The elastic constant C13 and c-axis thermal expansion coefficient at 300 K shown in the table for 7 crystals that contain antimony are not measured but computed, using PET-OMAD-S as implemented in UPET.

```
crystal   structure  C13 (GPa)  c-axis thermal expansion coefficient at 300 K (×10⁻⁶/K)
K3Sb       P6_3/mmc       3.74                                                     55.7
KSnSb        P6_3mc      13.92                                                     52.4
CaMg2Sb2      P-3m1      21.19                                                     27.0
Na3Sb      P6_3/mmc       4.66                                                     11.9
Ca2Sb        I4/mmm      17.53                                                      6.1
CuPtSb2       P-3m1      72.94                                                      4.6
Al2SbAs        P3m1      31.26                                                     -2.3
```

The table suggests that the elastic constant C13 runs against the c-axis thermal expansion coefficient at 300 K, so that a larger c-axis thermal expansion coefficient at 300 K generally goes along with a lower elastic constant C13. KSnSb and Na3Sb run against this tendency. KSnSb has the larger c-axis thermal expansion coefficient at 300 K (52.4 ×10⁻⁶/K against 11.9 ×10⁻⁶/K), while its elastic constant C13 of 13.92 GPa is higher than the 4.66 GPa of Na3Sb. The two ends of the table in c-axis thermal expansion coefficient at 300 K are K3Sb, with 55.7 ×10⁻⁶/K, and Al2SbAs, with -2.3 ×10⁻⁶/K, the former having the largest c-axis thermal expansion coefficient at 300 K and the latter the smallest c-axis thermal expansion coefficient at 300 K.